Computed work function, maximum atomic spin moment and density of states near the Fermi level for a set of films with (001) faces

The table lists the work function, maximum atomic spin moment and density of states near the Fermi level of 6 films with (001) faces, calculated with WC in Quantum ESPRESSO. The geometries were taken from a prior relaxation with PBEsol.

| crystal | crystal structure | film | work function (eV) | max. spin moment of an atom (μB) | DOS within 0.2 eV of the Fermi level (states/eV per atom) |
|---|---|---|---|---|---|
| MnP(001) | Pnma | 11.6 Å | 4.95 | 1.983 | 0.6 |
| CrO2(001) | – | 7 Å, O at the surface | 5.90 | 1.970 | 0.2 |
| Cr5S4O6(001) | – | 7 Å, S at the surface | 5.35 | 2.017 | 0.3 |
| Ti2Co(001) | – | 10 Å, Ti at the surface | 4.24 | 0.000 | 1.4 |
| Cr5Se4O6(001) | – | 7 Å, Se at the surface | 4.70 | 2.039 | 0.5 |
| ZrTiCo(001) | – | 10 Å, Zr at the surface | 4.05 | 0.873 | 1.1 |

- Of the crystals listed, Ti2Co(001) has the highest density of states near the Fermi level (1.4 states/eV per atom) and CrO2(001) the lowest (0.2 states/eV per atom).
- The table shows a broad inverse relation between work function and density of states near the Fermi level: a larger work function usually accompanies a lower density of states near the Fermi level.
- A deviation: MnP(001) has work function 4.95 eV and density of states near the Fermi level 0.6 states/eV per atom, while Cr5Se4O6(001) has work function 4.70 eV and density of states near the Fermi level 0.5 states/eV per atom. Although the work function of MnP(001) is larger, its density of states near the Fermi level is higher.
- For the 3 members that contain oxygen, the mean density of states near the Fermi level is 0.3 states/eV per atom. For all other members it is 1.0 states/eV per atom.